**Results for point defects in crystals that contain cobalt: change in volume per atom and distance to the site's neighbours**

The table below lists the change in volume per atom and distance to the site's neighbours of 13 point defects in crystals that contain cobalt, as they were calculated with EAM in LAMMPS 22 Jul 2025.

| crystal | crystal structure | defect | change in volume (%) | mean distance to neighbours (Å) |
|---|---|---|---|---|
| Co2Cu | P2/m | 25% Pd | 2.88 | 2.56 |
| CoCu3 | Cmcm | 8.33% Au | 2.61 | 2.59 |
| Co | hcp | 4.17% Ag, −1.2% biaxial strain in the (0001) plane | 1.38 | 2.53 |
| Fe9Co7 | Pm-3m | Al-doped, cell of 32 atoms | 1.01 | 2.51 |
| Co2Pd | P-6m2 | 12.5% Au | 0.59 | 2.64 |
| Fe4CoNi3 | Cmmm | 16.7% Pt | 0.46 | 2.54 |
| CoNiCu | P3m1 | 11.1% Fe | 0.25 | 2.51 |
| CoNi2 | I4/mmm | Cu-doped, cell of 27 atoms | 0.19 | 2.51 |
| CoCu2 | I4/mmm | 5.56% Fe | 0.04 | 2.54 |
| Co3Cu | P-6m2 | 8.33% Ni | -0.06 | 2.51 |
| TaCo2 | cubic Laves | 25% Mo | -0.14 | 2.85 |
| FeCoPt2 | Cmmm | 25% Ni | -0.25 | 2.62 |
| CoCu4 | C2/m | 8.33% Ni | -0.54 | 2.54 |

The values of the change in volume per atom spanned the range between CoCu4 with 8.33% Ni, with -0.54 %, and Co2Cu with 25% Pd, with 2.88 %. The values of the change in volume per atom were scattered without a clear pattern when set against the distance to the site's neighbours. Although Co with 4.17% Ag and CoCu4 with 8.33% Ni hardly differed in distance to the site's neighbours (2.53 Å against 2.54 Å), they differed clearly in change in volume per atom, which was 1.38 % for Co with 4.17% Ag and -0.54 % for CoCu4 with 8.33% Ni.